**Table of substitution energy and density of states near the Fermi level for nitrogen-doped crystals**

This table gives calculated substitution energy and density of states near the Fermi level for 8 nitrogen-doped crystals. The calculations used PBE and were run in CP2K 2026.2.

| crystal | crystal structure | defect | substitution energy (eV) | DOS within 0.4 eV of the Fermi level (states/eV per atom) |
|---|---|---|---|---|
| TaNb3O8 | Cmmm | N-doped, cell of 24 atoms | 2.3 | 0.449 |
| TaC | I4/mmm | N-doped, −1.6% biaxial strain in the (001) plane, cell of 32 atoms | -0.9 | 0.290 |
| Ta4NbC5 | C2/m | N-doped, cell of 30 atoms | -0.9 | 0.324 |
| TaSiC2 | R3m | N-doped, cell of 28 atoms | -1.1 | 0.351 |
| YB2C2 | P4/mbm | N-doped, cell of 30 atoms | 3.5 | 0.175 |
| TiNbInC | P-6m2 | N-doped, cell of 32 atoms | -1.3 | 0.405 |
| Si3GeC2 | Cmc2_1 | N-doped, cell of 24 atoms | 0.3 | 0.198 |
| YTaC2 | R-3m | N-doped, cell of 28 atoms | -2.2 | 0.166 |

For the crystals listed, the substitution energy varies without any clear dependence on the density of states near the Fermi level. The 3 crystals that contain niobium have a mean density of states near the Fermi level of 0.393 states/eV per atom, compared with 0.236 states/eV per atom for the rest. Only neutral defects are treated, and the energies assume exchange of atoms with the pure elements.